**Calculated values of volume per atom and minimum optical phonon frequency across crystals that contain tantalum**

The table below lists the calculated volume per atom and minimum optical phonon frequency of 8 crystals that contain tantalum. All values were obtained with MACE-MPA-0 in MACE.

```json
[
  {"crystal": "TaW", "structure": "Cmmm", "volume per atom (Å³)": 16.986, "min. optical phonon at Γ (cm⁻¹)": 129.64},
  {"crystal": "LiTa2Au", "structure": "Pmmm", "volume per atom (Å³)": 16.436, "min. optical phonon at Γ (cm⁻¹)": 35.41},
  {"crystal": "ZrTiTa2Si4", "structure": "Pmm2", "volume per atom (Å³)": 16.024, "min. optical phonon at Γ (cm⁻¹)": -52.66},
  {"crystal": "Ta6WSi7", "structure": "C2/m", "volume per atom (Å³)": 15.744, "min. optical phonon at Γ (cm⁻¹)": -69.30},
  {"crystal": "ScTaIr6B", "structure": "F-43m", "volume per atom (Å³)": 14.350, "min. optical phonon at Γ (cm⁻¹)": 84.39},
  {"crystal": "TaNb3C4", "structure": "P-6m2", "volume per atom (Å³)": 13.153, "min. optical phonon at Γ (cm⁻¹)": 99.64},
  {"crystal": "LaLuTa2O8", "structure": "C2", "volume per atom (Å³)": 12.994, "min. optical phonon at Γ (cm⁻¹)": 86.78},
  {"crystal": "Ta2MoN3", "structure": "P3", "volume per atom (Å³)": 11.125, "min. optical phonon at Γ (cm⁻¹)": 67.29}
]
```

Across these crystals, knowing the minimum optical phonon frequency says little about the volume per atom. Among these crystals, TaW has the highest minimum optical phonon frequency at 129.64 cm⁻¹, while Ta6WSi7 has the lowest at -69.30 cm⁻¹. The phonon frequencies are tabulated with imaginary modes given as negative numbers, so any negative value signals that the structure is unstable as it stands.